Here are degree of spin polarisation near the Fermi level and mean nearest-neighbour distance for 9 crystals of space group Cm that contain ruthenium. The calculations used PBEsol and were carried out in VASP 6.6.1.

| crystal | degree of spin polarisation (%) | mean nearest-neighbour distance (Å) |
|---|---|---|
| LaTi2RuO6 | 99.40 | 2.0019 |
| Ti2FeRuO6 | 77.83 | 1.8618 |
| FeRuBi2O6 | 46.27 | 2.0156 |
| FeRuSb2O6 | 35.04 | 1.9756 |
| Co4Ni2Ru | 28.81 | 2.4315 |
| CoNiRu2 | 16.82 | 2.5154 |
| CoNiRu | 13.27 | 2.4836 |
| Co2NiRu | 7.19 | 2.4691 |
| CoRu | 0.00 | 2.4983 |

The degree of spin polarisation near the Fermi level ranges from 0.00 % for CoRu to 99.40 % for LaTi2RuO6. Crystals with a higher degree of spin polarisation near the Fermi level mostly have a smaller mean nearest-neighbour distance. CoNiRu2 and Co2NiRu are one exception to this. The degree of spin polarisation near the Fermi level of CoNiRu2 is higher (16.82 % against 7.19 %). Its mean nearest-neighbour distance is larger (2.5154 Å against 2.4691 Å). The mean degree of spin polarisation near the Fermi level is 64.64 % for the 4 crystals that contain oxygen. For the remaining crystals it is 13.22 %.